Computed values of minimum direct gaps: crystals that contain tellurium

Listed below are 10 crystals that contain tellurium with their minimum direct gaps, as obtained from G0W0@PBE calculations in VASP. Lattice parameters and atomic positions come from an earlier relaxation with PBE+D3(BJ). The mean atomic mass is not a calculated result. It follows from the chemical formula.

```
crystal	minimum direct gap (eV)	mean atomic mass (u)
CrTeO6 (Pm)	2.858	34
W3MoTe2Se6 (P3m1)	1.513	115
Mo2Te3Se (P3m1)	1.188	109
Bi2Te2O (P4/nmm)	1.135	138
BiAsTeSe2 (R3m)	0.647	114
Sb2TeSeS (R3m)	0.633	96
Ga4Te2SeS (P3m1)	0.544	81
BiSbTeSe2 (P2/m)	0.524	123
SbAsTeSe2 (R3m)	0.458	96
BiSb3Te3Se3 (R3m)	0.305	119
```

No clear relation between minimum direct gap and mean atomic mass is seen in this table. Among the 4 crystals that contain antimony, the minimum direct gap averages 0.480 eV. The other crystals average 1.314 eV. These results do not indicate whether every crystal listed can be made. Some of them exist only on paper.